My calculations with PBE in Quantum ESPRESSO gave the formation energy, effective electron mass and mean nearest-neighbour distance of the 20 crystals of space group P4/mmm that contain oxygen shown in the table. The mean atomic mass in the table is not a result of my calculations. It follows directly from the formula of each crystal.

| crystal | mean atomic mass (u) | formation energy (eV/atom) | electron mass (mₑ) | mean nearest-neighbour distance (Å) |
|---|---|---|---|---|
| Mg2ZrTiO6 | 28.4 | −2.48 | 0.28 | 2.087 |
| BaTiAl2O6 | 33.5 | −2.51 | 0.97 | 1.997 |
| BaCaTi2O6 | 36.9 | −3.08 | 0.60 | 2.117 |
| LaYAl2O6 | 37.8 | −3.21 | 0.52 | 2.028 |
| Ba2CaTi3O9 | 40.2 | −3.09 | 0.60 | 2.136 |
| SrLi2TaNbO7 | 40.6 | −2.75 | 0.43 | 2.047 |
| LaScGa2O6 | 41.9 | −2.28 | 0.91 | 2.066 |
| Sr3HfTi2O9 | 45.4 | −3.20 | 0.66 | 2.141 |
| BaCaZr2O6 | 45.6 | −3.21 | 0.52 | 2.247 |
| LaLuAl2O6 | 46.4 | −3.19 | 0.54 | 2.010 |
| LiLaSn2O6 | 47.9 | −2.00 | 0.21 | 2.192 |
| NaLaSn2O6 | 49.5 | −2.04 | 0.20 | 2.198 |
| LaAl2BiO6 | 49.8 | −2.62 | 0.43 | 2.058 |
| TaInGe2O6 | 53.7 | −1.43 | 0.28 | 2.132 |
| Sc2HfPbO6 | 57.2 | −2.48 | 0.41 | 2.145 |
| Ba2TiPbO6 | 62.6 | −2.35 | 0.28 | 2.207 |
| BaSn2PbO6 | 67.8 | −1.74 | 0.20 | 2.242 |
| ZrPbSeO2 | 81.9 | −1.84 | 0.14 | 2.397 |
| BaPbO2 | 94.1 | −1.74 | 0.20 | 2.695 |
| Cs6IBrO2 | 103.6 | −1.28 | 0.34 | 3.186 |

Of all the crystals in the table, BaTiAl2O6 has the largest effective electron mass (0.97 mₑ) and ZrPbSeO2 the smallest (0.14 mₑ). There is a rough trend in the table. The crystals with a larger effective electron mass usually have a lower formation energy. For BaTiAl2O6 and LaYAl2O6, the relation is reversed. The effective electron mass of BaTiAl2O6 is larger (0.97 mₑ against 0.52 mₑ), but its formation energy is higher (−2.51 eV/atom against −3.21 eV/atom). LaScGa2O6 and SrLi2TaNbO7 also do not follow the pattern. With 0.91 mₑ, LaScGa2O6 has the larger effective electron mass of the two (SrLi2TaNbO7 has 0.43 mₑ), but its formation energy is higher: −2.28 eV/atom for LaScGa2O6 and −2.75 eV/atom for SrLi2TaNbO7. The mean effective electron mass is 0.20 mₑ among the 3 crystals that contain tin and 0.48 mₑ among those that do not.